The band gaps shown below were not measured but calculated, with LAK in VASP 6.6.1, for 6 crystals that contain tellurium. Before these calculations, the crystal structures had already been relaxed with a different method, PBE. The mean atomic mass in the table is not a result of the calculations. It follows directly from the chemical formula. Keep in mind that this kind of calculation does not show whether all of these crystals can be made. Some of them are known only from theory.

```
crystal     structure  mean atomic mass (u)  band gap (eV)
AgTe             Pnma                 117.7           0.61
MgZn3HgTe5        R3m                 105.9           0.92
CsLaTeSe         Pmm2                 119.6           1.97
NaLiMn2Te4         Pm                  81.3           0.00
Li4Tl2TeC        R-3m                  72.0           0.00
Mn2TeSe         P-4m2                  79.1           0.76
```

- The mean atomic mass and the band gap generally go up together here: where the mean atomic mass is higher, the band gap is usually larger too.
- The comparison of AgTe with MgZn3HgTe5 goes against the trend. Although AgTe has the higher mean atomic mass of the two, 117.7 u rather than 105.9 u, its band gap is smaller: 0.61 eV against 0.92 eV.
- Two crystals can be alike in one property and quite different in another. AgTe and CsLaTeSe have nearly the same mean atomic mass, 117.7 u and 119.6 u, but their band gap differs clearly, at 0.61 eV and 1.97 eV.